Below are 14 crystals that contain scandium with their minimum direct gaps. The values come from calculations with HSEsol, run in VASP. All calculations start from structures relaxed with r2SCAN. The mean atomic mass is not a calculated result. It follows from the formula.

| crystal | minimum direct gap (eV) | mean atomic mass (u) |
|---|---|---|
| ScAl3N4 (Pm-3m) | 3.3 | 22.74 |
| Na3ScF6 (Fm-3m) | 7.8 | 22.79 |
| ScPO4 (Cmmm) | 2.9 | 23.32 |
| Sc5Al3N8 (C2/m) | 1.5 | 26.11 |
| Sc2O3 (P4_2/mcm) | 1.7 | 27.58 |
| ScAl2InN4 (P4mm) | 1.8 | 33.72 |
| YScAlN3 (Pm) | 1.6 | 33.81 |
| Y3Sc2Al3N8 (Cm) | 2.4 | 34.35 |
| Sc5InN6 (Cmmm) | 1.5 | 35.30 |
| Sc5InN6 (P2/m) | 1.5 | 35.30 |
| LaSc3O6 (Imm2) | 5.2 | 36.98 |
| Sc3InN4 (P4/mmm) | 1.3 | 38.21 |
| ScAl2InS6 (Cm) | 2.5 | 40.61 |
| La2ScAlO6 (Fm-3m) | 4.4 | 44.58 |

In this table, the mean atomic mass does not clearly track the minimum direct gap. The mean minimum direct gap is 1.9 eV for the 8 crystals that contain nitrogen and 4.1 eV for the rest.